The table below lists the band gaps of 15 crystals that contain rubidium, calculated with r2SCAN in GPAW. Before these calculations, the structures had been relaxed with a different method, PBEsol. The mean atomic mass column needs no calculation of the crystal. The formula fixes it.

\begin{tabular}{lrrr}
\hline
crystal & structure & mean atomic mass (u) & band gap (eV) \\
\hline
Rb3W & Fm-3m & 110.1 & 0.0 \\
RbKPtI6 & F-43m & 120.1 & 0.4 \\
Rb2Pd3Se4 & Fddd & 89.6 & 1.1 \\
Rb2Pt3S4 & Fmmm & 98.3 & 1.6 \\
RbAgBr2 & P4/mmm & 88.3 & 1.7 \\
RbBr2Cl & P4/mmm & 70.2 & 2.0 \\
CsRbZrI6 & F-43m & 119.0 & 2.0 \\
CsRbTlBiCl6 & F-43m & 84.4 & 2.1 \\
Rb2GaInSe4 & I-42m & 83.9 & 2.5 \\
Rb4SnS4 & P-43m & 65.4 & 2.6 \\
Rb2ScInSe4 & I-42m & 80.8 & 2.7 \\
CsRbH2 & P4/mmm & 55.1 & 3.1 \\
RbMgHBr2 & Pmmm & 54.1 & 4.8 \\
Rb2MoO4 & spinel & 47.3 & 4.9 \\
CsRbNaScF6 & F-43m & 40.0 & 7.8 \\
\hline
\end{tabular}

The band gap ranges from 0.0 eV for Rb3W up to 7.8 eV for CsRbNaScF6. Crystals with a higher mean atomic mass mostly have a smaller band gap. An exception is CsRbZrI6: its mean atomic mass is higher than that of Rb2Pd3Se4 (119.0 u against 89.6 u), yet its band gap is larger (2.0 eV against 1.1 eV).